### Calculated minimum direct gap and effective electron mass of crystals that contain gallium

Calculated values of the minimum direct gap and effective electron mass are given below for 9 crystals that contain gallium. They were obtained with PBE, using GPAW 26.7.0.

| crystal | structure | minimum direct gap (eV) | electron mass (mₑ) |
|---|---|---|---|
| ScGaO3 | C2/m | 3.29 | 0.438 |
| AlGa2InO6 | Cm | 2.08 | 0.239 |
| AlGaIn2O6 | Cm | 1.41 | 0.210 |
| Al5GaAs6 | Pmm2 | 1.43 | 0.117 |
| AlGa3In2P6 | Cm | 1.07 | 0.099 |
| Ga2HgTe4 | I-4 | 0.71 | 0.083 |
| Al5Ga3As8 | P3m1 | 0.80 | 0.079 |
| Al5GaInAs7 | Cm | 1.06 | 0.077 |
| Al2GaSb2As | I-4m2 | 0.37 | 0.044 |

As a rule, though not without exceptions, the crystals with the larger effective electron masses are also those with the larger minimum direct gaps. Comparison of Ga2HgTe4 with Al5GaInAs7 shows a departure from this pattern. The effective electron mass of Ga2HgTe4 is larger (0.083 mₑ compared with 0.077 mₑ), whereas its minimum direct gap is smaller (0.71 eV compared with 1.06 eV). The minimum direct gap ranges from 0.37 eV for Al2GaSb2As to 3.29 eV for ScGaO3.